## Lattice parameter c, formation energy and volume per atom of crystals of space group P4/nmm that contain fluorine from calculation

I ran LDA calculations in GPAW 26.7.0 for 9 crystals of space group P4/nmm that contain fluorine, and the table gives the lattice parameter c, formation energy and volume per atom that came out of them. Unlike the other columns, the mean atomic mass follows from the formula alone. LDA usually gives volumes slightly smaller than measured, and so densities slightly too high.

| crystal | mean atomic mass (u) | c (Å) | formation energy (eV/atom) | volume per atom (Å³) |
|---|---|---|---|---|
| CaClF | 32 | 6.630 | -3.47 | 15.84 |
| SrClF | 47 | 6.803 | -3.53 | 18.35 |
| BaClF | 64 | 7.061 | -3.51 | 21.74 |
| SrZnAsF | 62 | 8.873 | -2.01 | 17.90 |
| SrZnSbF | 73 | 9.168 | -1.88 | 20.28 |
| SrAgTeF | 86 | 9.272 | -2.04 | 20.86 |
| BaZnAsF | 74 | 9.316 | -1.98 | 20.06 |
| BaCdSbF | 98 | 9.440 | -1.90 | 24.02 |
| BaZnSbF | 86 | 9.463 | -1.88 | 22.46 |

The largest lattice parameter c in the table belongs to BaZnSbF, at 9.463 Å, and the smallest to CaClF, at 6.630 Å. A higher mean atomic mass usually goes with a larger lattice parameter c here. Compare BaClF with SrZnAsF. Although BaClF has the higher mean atomic mass, 64 u against 62 u, its lattice parameter c of 7.061 Å is smaller than that of SrZnAsF, 8.873 Å. Averaged over the 3 crystals that contain chlorine, the lattice parameter c is 6.831 Å, compared with 9.255 Å for the remaining crystals.